The table lists the distance to the site's neighbours and change in volume per atom of 9 point defects in crystals that contain germanium. All values were calculated with SevenNet-l3i5 in SevenNet 0.13.0.

```
crystal,crystal structure,defect,mean distance to neighbours (Å),change in volume (%)
Mg2GeSnO6,R3,"Si-doped, cell of 40 atoms",1.85,-1.21
TiGe2SnO6,R3m,"Hf-doped, cell of 40 atoms",2.09,2.00
Mg2SiGeN4,Pc,6.25% S,2.19,4.90
SiGe,P3m1,16.7% B,2.20,-6.57
GeNi2O4,spinel,"Cl-doped, cell of 56 atoms",2.26,2.32
Si9Ge,Cm,"Ga-doped, cell of 30 atoms",2.43,0.91
Si5Ge3,R3m,"P-doped, cell of 32 atoms",2.43,0.12
Hf4Co7Ge6,Im-3m,"Ni-doped, cell of 34 atoms",2.52,-0.02
Ge7Sn3,Cm,11.1% Sb,2.78,0.30
```

Knowing the distance to the site's neighbours does not help to predict the change in volume per atom in this set.